# Crystals that contain ruthenium: calculated net spin moment per atom, volume per atom and formation energy

For 15 crystals that contain ruthenium, we calculated the net spin moment per atom, volume per atom and formation energy with PBE+U, using VASP 6.6.1. The results are given below. The mean atomic mass follows from the formula alone and does not depend on the calculations.

```
crystal                net moment per atom (μB)  volume per atom (Å³)  formation energy (eV/atom)  mean atomic mass (u)
Sr2GdRuO6 (P2_1/c)                         0.00                  14.3                       -2.84                    53
Ca3VRuO7 (I4mm)                            0.00                  12.2                       -2.67                    32
Ba3CrRu2O9 (P6_3/mmc)                      0.00                  13.5                       -2.40                    54
Ba2MnRuO6 (C2/m)                           0.17                  13.9                       -2.39                    53
Mn2Ru2O7 (Fd-3m)                           0.67                  11.3                       -1.65                    39
GdRu4P12 (Im-3)                            0.41                  15.5                       -0.66                    55
Gd2RuSn2 (C2/m)                            2.93                  25.2                       -0.56                   131
GdAl3Ru (Pm-3m)                            0.47                  18.1                       -0.55                    68
EuRuSi (Pnma)                              2.35                  19.2                       -0.41                    94
GdRu4Sn6 (I-42m)                           0.00                  21.6                       -0.29                   116
GdIn2Ru4Sn4 (I-42m)                        0.00                  21.8                       -0.16                   115
EuRu2Ge (P6_3/mmc)                         1.48                  18.4                       -0.13                   107
Gd2In17Ru4 (I-42m)                         0.00                  24.4                       -0.02                   116
Gd2Mn3Ru (Ama2)                            0.00                  18.0                       -0.01                    97
Eu2RuRe3 (P6_3/mmc)                        2.28                  19.3                        0.34                   161
```

Eu2RuRe3 has the highest formation energy in the table, and Sr2GdRuO6 has the lowest formation energy. Crystals with a higher formation energy tend to have a higher mean atomic mass as well. Compared with Gd2RuSn2, Gd2Mn3Ru has a higher formation energy (-0.01 eV/atom against -0.56 eV/atom) but a lower mean atomic mass (97 u against 131 u), contrary to the trend. Averaged over the 5 crystals that contain oxygen, the formation energy is -2.39 eV/atom, against -0.24 eV/atom for the other crystals. Although their formation energy is almost equal, at -0.56 eV/atom for Gd2RuSn2 and -0.55 eV/atom for GdAl3Ru, the two differ clearly in mean atomic mass: 131 u against 68 u.